Computed band gaps across crystals of 5 elements

For 13 crystals of 5 elements, the band gaps were calculated in VASP 6.6.1 at the LAK level and are listed below. Relaxation of the crystal structures had been carried out with PBEsol beforehand. Unlike the other columns, the mean atomic mass is taken from the formula rather than calculated.

| crystal | mean atomic mass (u) | band gap (eV) |
|---|---|---|
| ZrHf3SiCN2 (Pm) | 87 | 0.00 |
| SrHfNbPbO6 (F-43m) | 66 | 0.00 |
| CoNiPd2Si2Ge2 (Pm) | 66 | 0.00 |
| KBa2Na3Sn2O8 (P1) | 47 | 2.06 |
| CoPd4PtSi2Ge (Pm) | 90 | 0.00 |
| ZnAlGa3CdO8 (R3m) | 39 | 3.16 |
| ZrHfCo4Si2Ge2 (Amm2) | 71 | 0.00 |
| KEuHfWO6 (F-43m) | 65 | 0.00 |
| K3Ba2NaSn2O8 (P1) | 49 | 2.12 |
| SrCa2Zr2Nb2O12 (R-3m) | 38 | 2.89 |
| Sn2Pb4TeSe4S (Amm2) | 128 | 0.25 |
| TiSi2GeN4O2 (P1) | 26 | 3.33 |
| BaSrZrTiO6 (P4/n) | 46 | 3.12 |

Where band gap is larger, mean atomic mass is usually lower. One exception: Sn2Pb4TeSe4S has the larger band gap (0.25 eV against 0.00 eV for SrHfNbPbO6), yet its mean atomic mass (128 u) is higher than that of SrHfNbPbO6 (66 u). Of the crystals in the table, 8 contain oxygen. Their mean band gap is 2.08 eV, compared with 0.05 eV for the remainder.